Here are the volume per atom, density and formation energy I calculated for 20 crystals of space group P3m1, using rVV10 as implemented in VASP.

| crystal | volume per atom (Å³) | density (g/cm³) | formation energy (eV/atom) |
|---|---|---|---|
| In2GeSb2Te7 | 32.53 | 6.1 | -0.163 |
| ScGaGe2Se5 | 23.81 | 5.1 | -0.667 |
| W2TeS3 | 20.40 | 8.0 | -0.601 |
| Pt4Se3SO4 | 15.61 | 9.9 | -0.432 |
| Sn4TeS7 | 24.41 | 4.7 | -0.193 |
| NbSnTeSe3 | 25.93 | 6.1 | -0.307 |
| Bi5AsTe3Se3 | 32.46 | 7.4 | -0.260 |
| Si5GeC4 | 13.27 | 3.3 | 0.000 |
| Mo4TeS7 | 19.39 | 5.3 | -0.831 |
| GeSn5C4 | 19.10 | 6.2 | 0.763 |
| Re3WTe4S4 | 22.02 | 8.7 | -0.113 |
| W4Te5S3 | 23.34 | 8.7 | -0.248 |
| Si4GeC3 | 13.74 | 3.3 | 0.061 |
| Si3Ge2PbC2 | 17.17 | 5.6 | 0.242 |
| AlGaSbN | 19.83 | 4.9 | -0.095 |
| TaNbC | 14.40 | 11.0 | -0.519 |
| Sn2Te3Se | 31.61 | 6.1 | -0.055 |
| Re4Te5S3 | 22.81 | 9.0 | 0.074 |
| W4TeS7 | 19.50 | 7.7 | -0.740 |
| NbMoTeSe3 | 23.49 | 6.5 | -0.540 |

As far as this table goes, the density shows no clear dependence on the formation energy. The mean density is 4.1 g/cm³ for the 3 crystals that contain silicon and 7.1 g/cm³ for all the others.

These calculations do not settle whether each of these crystals can be made, and some of them exist only on paper.